Crystals that contain cobalt: degree of spin polarisation near the Fermi level, density of states near the Fermi level and maximum atomic spin moment

We list 10 crystals that contain cobalt in the table below. Each row shows the degree of spin polarisation near the Fermi level, density of states near the Fermi level and maximum atomic spin moment of one crystal. These values were computed with LDA (VWN) in FLEUR MaX-R8.1. The structures used here were not relaxed with the same method. Their relaxation had been done with PBEsol.

```
crystal,structure,degree of spin polarisation (%),DOS within 0.2 eV of the Fermi level (states/eV per atom),max. spin moment of an atom (μB)
Co2Ni3PdRu2,Pmm2,10.3,1.693,1.20
FeCo2Pd,Pmm2,66.3,0.961,2.61
FeCoNiPt,Pmmm,33.4,0.791,2.79
Co3Ag,Pmmn,73.8,1.185,1.69
CoAg,P4/mmm,75.5,1.290,1.71
Co3Pb2,R-3m,56.9,1.468,1.18
Co6NiAg,P-6m2,65.4,0.880,1.70
Fe5Co3NiPt,Amm2,13.6,1.243,2.52
FeCoNiPd,Pmmm,58.2,0.784,2.81
CoNi6Pt,R-3m,56.1,1.688,1.84
```

In most cases, the crystal with the larger maximum atomic spin moment has the lower density of states near the Fermi level. Fe5Co3NiPt and Co6NiAg form an exception. Fe5Co3NiPt has the larger maximum atomic spin moment of the two, with 2.52 μB against 1.70 μB. Its density of states near the Fermi level, however, is higher, with 1.243 states/eV per atom against 0.880 states/eV per atom. The maximum atomic spin moment ranges from 1.18 μB for Co3Pb2 to 2.81 μB for FeCoNiPd. In maximum atomic spin moment, CoAg and Co6NiAg hardly differ (1.71 μB and 1.70 μB). In density of states near the Fermi level they differ clearly (1.290 states/eV per atom and 0.880 states/eV per atom). 4 crystals in the table contain iron. Their mean maximum atomic spin moment is 2.68 μB. The mean for the other crystals is 1.55 μB.